# Computed density, lattice parameter a and density of states near the Fermi level of crystals of space group Pm-3m that contain oxygen

Using the unnamed code with r2SCAN+SOC, we calculated the density, lattice parameter a and density of states near the Fermi level of 7 crystals of space group Pm-3m that contain oxygen. Here are the numbers.

| crystal | density (g/cm³) | a (Å) | DOS within 0.2 eV of the Fermi level (states/eV per atom) |
|---|---|---|---|
| Ti4O | 4.83 | 4.15 | 0.718 |
| Hf4O | 13.38 | 4.49 | 0.645 |
| Zr4O | 6.72 | 4.55 | 0.689 |
| Cd3HgO4 | 9.35 | 4.75 | 0.107 |
| La3GaO | 6.64 | 5.01 | 0.599 |
| La3InO | 6.91 | 5.09 | 0.630 |
| La3ScO | 5.89 | 5.13 | 0.909 |

Comparing the density of states near the Fermi level with the lattice parameter a across the table shows no clear pattern. The largest lattice parameter a in the table belongs to La3ScO (5.13 Å), and the smallest to Ti4O (4.15 Å). On average, the lattice parameter a is 5.08 Å for the 3 crystals that contain lanthanum and 4.49 Å for all others. For the series Ti4O 4.15 Å, Zr4O 4.55 Å, Hf4O 4.49 Å, going down the group does not move the lattice parameter a consistently up or down.